We calculated the ionisation energy, minimum direct gap and electron affinity of 9 films with (11-20) faces with vdW-DF-cx, using SIESTA 5.4.2, and the results are collected in the table. Before these calculations, the structures had been relaxed with a different method, PBEsol.

| crystal | crystal structure | film | ionisation energy (eV) | minimum direct gap (eV) | electron affinity (eV) |
|---|---|---|---|---|---|
| B2PN(11-20) | R3m | 5.8 Å | 5.40 | 1.2 | 4.253 |
| AlInO3(11-20) | R3c | 5.2 Å | 6.48 | 1.7 | 4.825 |
| Li2NbBiO6(11-20) | R-3 | 7.8 Å | 6.96 | 0.9 | 6.019 |
| LiNbO3(11-20) | R3c | 10.3 Å | 6.89 | 3.0 | 3.847 |
| AlGa4P5(11-20) | R3m | 5.8 Å | 5.34 | 0.5 | 4.981 |
| LiAlS2(11-20) | R3m | 5.6 Å | 6.07 | 1.9 | 4.123 |
| Mg3P2(11-20) | P-3m1 | 6.2 Å | 4.51 | 0.7 | 3.760 |
| AlAuTe2(11-20) | R3m | 4.5 Å | 5.33 | 2.0 | 3.338 |
| GaInSbAs(11-20) | P3m1 | 8.6 Å | 4.84 | 1.2 | 3.686 |

No crystal in the table exceeds Li2NbBiO6(11-20) in electron affinity, which reaches 6.019 eV there, and none falls below AlAuTe2(11-20), at 3.338 eV. If we compare the ionisation energy with the electron affinity, we find that the two rise together for the most part. The tendency does not always hold. For LiNbO3(11-20) the ionisation energy is 6.89 eV, for AlGa4P5(11-20) it is 5.34 eV. The electron affinity of LiNbO3(11-20) is 3.847 eV, which is smaller than the 4.981 eV of AlGa4P5(11-20). Compare AlGa4P5(11-20) with AlAuTe2(11-20). The ionisation energy is almost equal (5.34 eV against 5.33 eV), while the electron affinity is 4.981 eV for the one and 3.338 eV for the other. Averaged over the 3 crystals that contain oxygen, the electron affinity comes to 4.897 eV. For the remaining crystals the mean is 4.024 eV.